The table reports density, maximum atomic spin moment and formation energy for 11 crystals of four elements. These values were not measured but calculated, with PBEsol in VASP 6.6.1.

| crystal | structure | density (g/cm³) | max. spin moment of an atom (μB) | formation energy (eV/atom) |
|---|---|---|---|---|
| Co2NiSn2S2 | C2/m | 7.5 | 0.064 | -0.443 |
| Ca2VGeO6 | P4/mmm | 4.7 | 0.747 | -2.579 |
| ZrHfVSe6 | P3m1 | 6.6 | 1.766 | -0.811 |
| InCoAgPd3 | P3m1 | 10.9 | 1.941 | -0.103 |
| Ca2NbFeO6 | P4/mmm | 4.7 | 2.290 | -2.579 |
| MgFeCuMo | P4mm | 7.2 | 2.420 | 0.310 |
| Ba3Ta2CoO9 | P-3m1 | 8.1 | 2.584 | -2.839 |
| Fe4Co2SiGe | P-4m2 | 8.4 | 2.641 | -0.315 |
| FeCoCuPb | F-43m | 11.4 | 2.809 | 0.399 |
| MnGa2SnO6 | P-6m2 | 5.9 | 3.345 | -1.500 |
| MnFe2Pd4Pt5 | Pmm2 | 15.2 | 3.720 | -0.186 |

The highest formation energy in the table is found for FeCoCuPb (0.399 eV/atom), and the lowest formation energy for Ba3Ta2CoO9 (-2.839 eV/atom). A broad positive relation between density and formation energy is seen: the crystals with a higher density mostly show a higher formation energy. One deviation is seen for Ba3Ta2CoO9 compared with ZrHfVSe6: the density is higher for Ba3Ta2CoO9 (8.1 g/cm³) than for ZrHfVSe6 (6.6 g/cm³), whereas the formation energy of Ba3Ta2CoO9 (-2.839 eV/atom) is lower than that of ZrHfVSe6 (-0.811 eV/atom).